For 14 films that contain nickel we calculated the surface energy and mean nearest-neighbour distance with SevenNet-l3i5 in SevenNet, and the table collects the results.

\begin{tabular}{lrrrr}
\hline
crystal & crystal structure & film & surface energy (J/m²) & mean nearest-neighbour distance (Å) \\
\hline
NiPdSiGe(010) & Pmn2\_1 & 17.2 Å & 1.0 & 2.386 \\
NiPdGe(001) & P4/nmm & 6.2 Å & 1.2 & 2.533 \\
NiCu2(110) & fluorite & 11.4 Å & 1.2 & 2.366 \\
Al3CoNiPt(010) & Amm2 & 8.2 Å & 1.2 & 2.459 \\
NiCu5(100) & C2/m & 12.2 Å & 1.2 & 2.527 \\
NiO(001) & rock salt & 12.6 Å & 1.3 & 2.092 \\
AlNi(110) & CsCl type & 6.0 Å & 1.5 & 2.473 \\
FeNi2(110) & I4/mmm & 3.6 Å & 1.6 & 2.334 \\
MnAl2Ni(110) & P4/mmm & 9.9 Å & 1.7 & 2.507 \\
NiSi(100) & Pnma & 10.2 Å & 1.9 & 2.295 \\
NbNi3(100) & I4/mmm & 7.2 Å & 1.9 & 2.522 \\
NiCu(11-20) & WC type & 4.9 Å & 1.9 & 2.408 \\
Al3NiRu(100) & I4mm & 9.2 Å & 2.0 & 2.452 \\
CoNi(10-10) & R-3m & 4.2 Å & 2.3 & 2.346 \\
\hline
\end{tabular}

- The mean nearest-neighbour distance and the surface energy seem unrelated for these crystals, at least in any way the table makes clear.
- Take NiPdGe(001) and NbNi3(100), with mean nearest-neighbour distance values of 2.533 Å and 2.522 Å. Those are nearly the same, but the surface energy comes out as 1.2 J/m² for NiPdGe(001) and 1.9 J/m² for NbNi3(100).
- Of all the crystals here, NiPdGe(001) has the largest mean nearest-neighbour distance, at 2.533 Å, and NiO(001) has the smallest, at 2.092 Å.